Comparing formation energy, density and band gap across crystals that contain lutetium

This table gives calculated formation energy, density and band gap for 9 crystals that contain lutetium. All values come from PBEsol calculations that we run in CP2K.

| crystal | formation energy (eV/atom) | density (g/cm³) | band gap (eV) |
|---|---|---|---|
| LaLuO3 (P-6m2) | −3.24 | 6.073 | 1.546 |
| La2LuY3O9 (P3m1) | −3.50 | 6.744 | 3.981 |
| LuAlO3 (P3m1) | −3.08 | 7.111 | 2.520 |
| LuB2C2 (P4/mbm) | −0.44 | 7.705 | 0.000 |
| Lu4HfSe4O4 (C2/m) | −2.72 | 8.771 | 0.853 |
| LuCoTeSe (P3m1) | −0.70 | 9.211 | 0.000 |
| LuCo4P2 (P4_2/mnm) | −0.81 | 9.471 | 0.000 |
| Lu2Pd2Pb (P4/mbm) | −0.81 | 12.149 | 0.000 |
| LuIr (CsCl type) | −0.87 | 16.818 | 0.000 |

The formation energy ranges from −3.50 eV/atom for La2LuY3O9 up to −0.44 eV/atom for LuB2C2. As a rule, the table shows a smaller band gap for crystals whose formation energy is higher.

The trend breaks for LuAlO3 and LaLuO3. Although the formation energy of LuAlO3 is higher (−3.08 eV/atom, compared with −3.24 eV/atom for LaLuO3), the band gap of LuAlO3 is larger (2.520 eV, compared with 1.546 eV). Averaged over the 4 crystals that contain oxygen, the formation energy is −3.14 eV/atom. For the remaining crystals, the mean is −0.73 eV/atom.